The following table gives calculated lattice parameter a, maximum atomic spin moment and lattice parameter b for 9 crystals of space group Pmma that contain boron. The calculations used PBE as implemented in VASP. The mean atomic mass is determined by the formula and is independent of the calculations. These calculations do not show whether every crystal listed can actually be made. Some are known only on paper.

| crystal | a (Å) | max. spin moment of an atom (μB) | b (Å) | mean atomic mass (u) |
|---|---|---|---|---|
| VRuB | 10.60 | 0.0 | 2.95 | 54 |
| HfCoB | 10.59 | 0.0 | 3.30 | 83 |
| Fe5Ir7B3 | 11.25 | 3.0 | 2.81 | 110 |
| TaNb2Mn3B3 | 10.59 | 0.1 | 3.11 | 63 |
| Zn5Ni7B3 | 10.96 | 0.0 | 2.72 | 51 |
| Ga5Fe7Si2B | 11.09 | 1.7 | 2.75 | 54 |
| NbCr2Ru3B3 | 10.67 | 0.2 | 2.96 | 59 |
| NbCr5B3 | 10.04 | 0.0 | 2.99 | 43 |
| CrRuB | 10.53 | 1.4 | 2.88 | 55 |

Where the lattice parameter a is larger, the lattice parameter b is usually smaller. Take HfCoB and NbCr5B3. The lattice parameter a of HfCoB is larger, 10.59 Å against 10.04 Å, but its lattice parameter b, 3.30 Å, is larger than that of NbCr5B3, 2.99 Å.

Another counterexample is Fe5Ir7B3, whose lattice parameter a is larger than that of Zn5Ni7B3 (11.25 Å against 10.96 Å), while its lattice parameter b, at 2.81 Å, is larger than the 2.72 Å of Zn5Ni7B3. The lattice parameter b is largest for HfCoB, with 3.30 Å, and smallest for Zn5Ni7B3, with 2.72 Å.